Below you'll find 12 crystals of three elements with their Poisson's ratio, maximum zone-centre phonon frequency without LO shift and elastic constant C33. These are calculated values. The method was r2SCAN+rVV10, run in the unnamed plane-wave code.

| crystal | structure | Poisson's ratio | max. phonon at Γ, no LO shift (cm⁻¹) | C33 (GPa) |
|---|---|---|---|---|
| MgSiO3 | R3c | 0.237 | 863.92 | 413.14 |
| PbSb2O6 | R3 | 0.230 | 724.18 | 184.46 |
| Ge2SeS | R-3m | 0.195 | 201.46 | 114.90 |
| ReTeS | R3m | 0.314 | 380.54 | 51.08 |
| Sc4GeTe7 | P-3m1 | 0.236 | 253.72 | 45.01 |
| NbSnS4 | P-3m1 | 0.231 | 383.00 | 36.44 |
| Hf3Te5Se | R3 | 0.201 | 193.08 | 33.57 |
| WPbSe4 | I4_1/a | 0.397 | 303.02 | 33.37 |
| Ga2TeSe | P6_3mc | 0.241 | 295.29 | 32.64 |
| PtSnS4 | P-3m1 | 0.237 | 363.33 | 27.17 |
| CdPbI4 | P3m1 | 0.298 | 139.29 | 21.68 |
| SnPb2I6 | P-3m1 | 0.285 | 144.38 | 19.41 |

Crystals with a higher maximum zone-centre phonon frequency without LO shift mostly have a higher elastic constant C33 as well. It is a tendency, not a strict rule. PtSnS4 is one case that doesn't fit. Its maximum zone-centre phonon frequency without LO shift of 363.33 cm⁻¹ is higher than the 201.46 cm⁻¹ of Ge2SeS. Its elastic constant C33 of 27.17 GPa is lower than the 114.90 GPa of Ge2SeS.